# Elastic constant C12, elastic constant C11 and maximum zone-centre phonon frequency without LO shift computed for crystals of space group P3m1

We calculated the elastic constant C12, elastic constant C11 and maximum zone-centre phonon frequency without LO shift of 12 crystals of space group P3m1 with PET-MAD-S 1.6, using UPET. The results are listed below. No calculation is needed for the mean atomic mass, since the formula determines it.

<table>
<tr><th>crystal</th><th>C12 (GPa)</th><th>mean atomic mass (u)</th><th>C11 (GPa)</th><th>max. phonon at Γ, no LO shift (cm⁻¹)</th></tr>
<tr><td>GaBSbN</td><td>58</td><td>54.1</td><td>215</td><td>840.92</td></tr>
<tr><td>ZrCdN2</td><td>105</td><td>57.9</td><td>306</td><td>633.96</td></tr>
<tr><td>In3SbAsN</td><td>45</td><td>92.5</td><td>83</td><td>521.67</td></tr>
<tr><td>InBP2</td><td>48</td><td>46.9</td><td>136</td><td>707.52</td></tr>
<tr><td>TaWMoP3</td><td>106</td><td>92.3</td><td>313</td><td>421.88</td></tr>
<tr><td>TaW3CN3</td><td>181</td><td>98.3</td><td>491</td><td>697.90</td></tr>
<tr><td>MgHg7Se2S6</td><td>47</td><td>111.2</td><td>72</td><td>350.29</td></tr>
<tr><td>K2Sn2CS</td><td>17</td><td>59.9</td><td>80</td><td>472.23</td></tr>
<tr><td>CuAuSnBi</td><td>68</td><td>147.1</td><td>116</td><td>183.78</td></tr>
<tr><td>ZrSi3Ge2C2</td><td>88</td><td>43.1</td><td>185</td><td>838.73</td></tr>
<tr><td>MgCu3Se2S2</td><td>63</td><td>54.6</td><td>99</td><td>365.92</td></tr>
<tr><td>InAuPd2Sn</td><td>99</td><td>128.7</td><td>147</td><td>202.91</td></tr>
</table>

The elastic constant C11 and the elastic constant C12 tend to rise together: a higher elastic constant C11 usually comes with a higher elastic constant C12. GaBSbN and CuAuSnBi go against this tendency. GaBSbN has the higher elastic constant C11 (215 GPa against 116 GPa), yet its elastic constant C12 is lower: 58 GPa against 68 GPa. Of all entries, TaW3CN3 has the highest elastic constant C12 (181 GPa) and K2Sn2CS the lowest elastic constant C12 (17 GPa).